GPAW was used to compute the surface energy, work function and density of states near the Fermi level of 11 films with (110) faces with PBE. The table collects the results.

```json
[
  {"crystal": "TiVGe4(110)", "crystal structure": "F222", "film": "6.5 Å", "surface energy (J/m²)": 1.1, "work function (eV)": 4.32, "DOS within 0.2 eV of the Fermi level (states/eV per atom)": 0.7},
  {"crystal": "Ca2LiMg(110)", "crystal structure": "Heusler", "film": "5.6 Å", "surface energy (J/m²)": 0.5, "work function (eV)": 2.85, "DOS within 0.2 eV of the Fermi level (states/eV per atom)": 1.2},
  {"crystal": "MnNiAs(110)", "crystal structure": "half-Heusler", "film": "4.0 Å", "surface energy (J/m²)": 1.3, "work function (eV)": 4.32, "DOS within 0.2 eV of the Fermi level (states/eV per atom)": 0.7},
  {"crystal": "TaNi2(110)", "crystal structure": "I4/mmm", "film": "4.5 Å", "surface energy (J/m²)": 2.0, "work function (eV)": 4.52, "DOS within 0.2 eV of the Fermi level (states/eV per atom)": 0.7},
  {"crystal": "FeNi2Pt(110)", "crystal structure": "Pmmm", "film": "6.4 Å", "surface energy (J/m²)": 1.7, "work function (eV)": 5.10, "DOS within 0.2 eV of the Fermi level (states/eV per atom)": 1.0},
  {"crystal": "WSiGe(110)", "crystal structure": "I4mm", "film": "9.2 Å", "surface energy (J/m²)": 1.9, "work function (eV)": 4.37, "DOS within 0.2 eV of the Fermi level (states/eV per atom)": 0.6},
  {"crystal": "NiIr(110)", "crystal structure": "P4/mmm", "film": "15.1 Å", "surface energy (J/m²)": 2.6, "work function (eV)": 5.25, "DOS within 0.2 eV of the Fermi level (states/eV per atom)": 1.5},
  {"crystal": "Ta2NbRu3(110)", "crystal structure": "P4/mmm", "film": "4.3 Å", "surface energy (J/m²)": 2.3, "work function (eV)": 4.34, "DOS within 0.2 eV of the Fermi level (states/eV per atom)": 1.2},
  {"crystal": "LiInAg2(110)", "crystal structure": "Heusler", "film": "9.4 Å", "surface energy (J/m²)": 0.7, "work function (eV)": 3.96, "DOS within 0.2 eV of the Fermi level (states/eV per atom)": 0.3},
  {"crystal": "GaCo(110)", "crystal structure": "CsCl type", "film": "12.2 Å", "surface energy (J/m²)": 1.4, "work function (eV)": 4.82, "DOS within 0.2 eV of the Fermi level (states/eV per atom)": 0.6},
  {"crystal": "Ta3Co2Mo(110)", "crystal structure": "Fmm2", "film": "8.6 Å", "surface energy (J/m²)": 2.8, "work function (eV)": 4.34, "DOS within 0.2 eV of the Fermi level (states/eV per atom)": 1.1}
]
```

Sort the crystals by work function, and the surface energy mostly climbs along with it. Not every crystal fits. FeNi2Pt(110) has a larger work function than Ta3Co2Mo(110), 5.10 eV against 4.34 eV. Yet its surface energy is lower, 1.7 J/m² against 2.8 J/m². TiVGe4(110) and Ta3Co2Mo(110) have nearly the same work function, 4.32 eV and 4.34 eV. Their surface energy differs clearly, though: 1.1 J/m² against 2.8 J/m².